## Calculated Fermi velocity and density of states near the Fermi level of crystals that contain copper

The table below lists the Fermi velocity and density of states near the Fermi level of 9 crystals that contain copper, calculated with MS2 in GPAW. All calculations use structures relaxed beforehand with PBEsol. Unlike the other columns, the mean atomic mass follows from the formula alone and was not calculated.

```
crystal  structure  mean Fermi velocity (×10⁵ m/s)  mean atomic mass (u)  DOS within 0.2 eV of the Fermi level (states/eV per atom)
HfInCu2    Heusler                             7.6                   105                                                      0.309
CuAg2Sn    Heusler                            12.3                    99                                                      0.214
InCuAg        I4mm                            12.1                    95                                                      0.237
NiCu2Ir       P4mm                             2.7                    95                                                      1.024
InCuTeO       Pmm2                             4.4                    80                                                      0.298
GaCuAg        I4mm                            11.4                    80                                                      0.236
CuO       wurtzite                             2.4                    40                                                      1.050
CuO       P4_2/mmc                             3.2                    40                                                      0.524
Li2CuGe      F-43m                             9.6                    38                                                      0.252
```

In general, a higher Fermi velocity goes with a lower density of states near the Fermi level in this table, though not in every case. This does not hold for HfInCu2 and InCuTeO. The Fermi velocity of HfInCu2 is higher (7.6 ×10⁵ m/s against 4.4 ×10⁵ m/s), while its density of states near the Fermi level is higher (0.309 states/eV per atom against 0.298 states/eV per atom). For Fermi velocity, the extremes are CuAg2Sn with 12.3 ×10⁵ m/s and CuO (wurtzite) with 2.4 ×10⁵ m/s.